Single layers: calculated band gap and net spin moment per atom

This table gathers calculated values of band gap and net spin moment per atom for 8 single layers. The calculations used HSE06 and were run in VASP 6.6.1. The geometries used here come from earlier relaxations with PBE.

```
crystal      band gap (eV)  net moment per atom (μB)
NbCrTe4              0.000                      0.48
CoMoSe2S2            0.000                      0.17
Mn2BiPS6             0.000                      0.80
MnSb2Te2Se2          1.047                      0.71
CrMoGe2Se6           1.479                      0.60
Mn2CrO6              2.026                      0.89
CrI2                 2.382                      1.33
MnI2                 3.341                      1.67
```

- As a general tendency, the band gap is larger in crystals whose net spin moment per atom is larger.
- For Mn2BiPS6 and CrMoGe2Se6 the pattern is reversed: Mn2BiPS6 leads in net spin moment per atom (0.80 μB against 0.60 μB), yet its band gap is smaller (0.000 eV against 1.479 eV).
- The mean net spin moment per atom comes to 0.49 μB across the 3 crystals that contain selenium, and to 1.03 μB across the others.